Crystals that contain oxygen: mean nearest-neighbour distance, band gap and density of states near the Fermi level

Using LAK in VASP 6.6.1, the mean nearest-neighbour distance, band gap and density of states near the Fermi level were calculated for 8 crystals that contain oxygen, and the results are tabulated below. The mean atomic mass is fixed by the formula and does not depend on the calculations.

```
crystal            structure  mean atomic mass (u)  mean nearest-neighbour distance (Å)  band gap (eV)  DOS within 0.2 eV of the Fermi level (states/eV per atom)
AlInO3      cubic perovskite                 37.96                                 2.00          0.000                                                      0.142
LaFeO3      cubic perovskite                 48.55                                 2.14          0.000                                                      0.198
Ba2RuSnO6             P4/mmm                 59.04                                 2.22          0.000                                                      0.218
BaSrZrNbO6             F-43m                 50.51                                 2.24          0.000                                                      0.246
CrSeO6                P4/mmm                 28.37                                 1.78          0.000                                                      0.452
LiNiO2                P4/mmm                 24.41                                 1.92          0.000                                                      0.550
KScNb2O6               I-42m                 36.59                                 2.13          0.000                                                      0.614
Zr2NbO6                 Immm                 41.26                                 2.21          0.000                                                      0.704
```

BaSrZrNbO6 has the largest mean nearest-neighbour distance (2.24 Å), while CrSeO6 has the smallest mean nearest-neighbour distance (1.78 Å). Where the mean atomic mass is higher, the mean nearest-neighbour distance is mostly larger too. Compare AlInO3 with KScNb2O6: the mean atomic mass is 37.96 u against 36.59 u, so higher for AlInO3, while the mean nearest-neighbour distance of AlInO3 is smaller, 2.00 Å against 2.13 Å.